# Crystals of space group Pm that contain nitrogen and their calculated formation energy, minimum optical phonon frequency and maximum zone-centre phonon frequency without LO shift

The following table covers 7 crystals of space group Pm that contain nitrogen. Their formation energy, minimum optical phonon frequency and maximum zone-centre phonon frequency without LO shift are not measured values but results of PET-OMat-S calculations that I carried out with UPET 0.3.1.

```
crystal,formation energy (eV/atom),min. optical phonon at Γ (cm⁻¹),"max. phonon at Γ, no LO shift (cm⁻¹)"
Si4GeSnN8,-0.67,99,1046.3
HfRuN,-0.59,-49,567.2
Si3Sn3N8,-0.33,79,949.6
ZrSi5N8,-1.08,46,1069.0
Al3In2As3N8,-0.20,40,833.6
GeSn5N8,0.23,-155,777.5
TaNb2V3N6,-1.15,167,702.2
```

Among these crystals, the formation energy reaches its maximum of 0.23 eV/atom for GeSn5N8 and its minimum of -1.15 eV/atom for TaNb2V3N6. Crystals with a higher minimum optical phonon frequency mostly have a lower formation energy. The tendency does not hold for Si4GeSnN8 and ZrSi5N8. The minimum optical phonon frequency is 99 cm⁻¹ for Si4GeSnN8 and 46 cm⁻¹ for ZrSi5N8, so it is higher for Si4GeSnN8, whereas the formation energy of Si4GeSnN8 (-0.67 eV/atom) is higher than that of ZrSi5N8 (-1.08 eV/atom). In the table below, a negative phonon frequency stands for an imaginary frequency. I take any such value to mean that the structure is not stable in this form.